Below you will find maximum atomic spin moments of 6 crystals that contain oxygen. The numbers come from TM calculations run in VASP. Before these calculations, the structures were relaxed with a different method, PBEsol. The average atomic mass needs no calculation of this kind, since the formula fixes it.

```
crystal	structure	max. spin moment of an atom (μB)	mean atomic mass (u)
VWO4	Pmn2_1	1.420	50
TiVO4	Pmn2_1	1.031	27
VSnO4	Pmn2_1	1.057	39
NiO	R-3m	1.461	37
Ba2SrRuO6	R-3	1.308	56
NbVO4	Pmn2_1	1.721	35
```

The maximum atomic spin moment is largest for NbVO4, at 1.721 μB, and smallest for TiVO4, at 1.031 μB. Knowing the mean atomic mass of a crystal here tells you little about its maximum atomic spin moment.